### Table of maximum gap near the Fermi level and outward shift of the neighbours for oxygen vacancies

The table lists the maximum gap near the Fermi level and outward shift of the neighbours of 10 oxygen vacancies, calculated with PBEsol in VASP.

\begin{tabular}{lrrrr}
\hline
crystal & crystal structure & defect & max. gap near the Fermi level (eV) & mean outward shift of neighbours (Å) \\
\hline
Ba2ZnWO6 & Fm-3m & O vacancy, cell of 29 atoms & 1.161 & -0.317 \\
NaHO & Pbcm & O vacancy, cell of 23 atoms & 3.821 & -1.096 \\
ZrTiO4 & P2\_1/m & O vacancy (site 1 of 4), cell of 23 atoms & 2.762 & -0.020 \\
SnSiO4 & Cmmm & O vacancy (3-fold site), +0.8\% biaxial strain in the (001) plane, cell of 23 atoms & 2.192 & -0.104 \\
MgZn3O4 & Pm-3m & O vacancy (next to 2 Mg and 4 Zn), cell of 31 atoms & 1.425 & -0.056 \\
LuScTa2O8 & C2 & O vacancy (site 1 of 4), cell of 23 atoms & 2.354 & -0.006 \\
GaBO3 & R-3c & O vacancy, cell of 39 atoms & 3.038 & -0.107 \\
Al2O3 & R-3c & O vacancy, cell of 39 atoms & 4.054 & -0.042 \\
TiSnPb2O6 & I4mm & O vacancy (site 2 of 3), cell of 29 atoms & 1.748 & 0.217 \\
HfSi2GeO8 & Pmm2 & O vacancy (site 4 of 8), cell of 23 atoms & 2.070 & 0.064 \\
\hline
\end{tabular}

No crystal here exceeds the O vacancy in Al2O3 in maximum gap near the Fermi level, and none falls below the O vacancy in Ba2ZnWO6. Between maximum gap near the Fermi level and outward shift of the neighbours, the values in the table reveal no clear connection.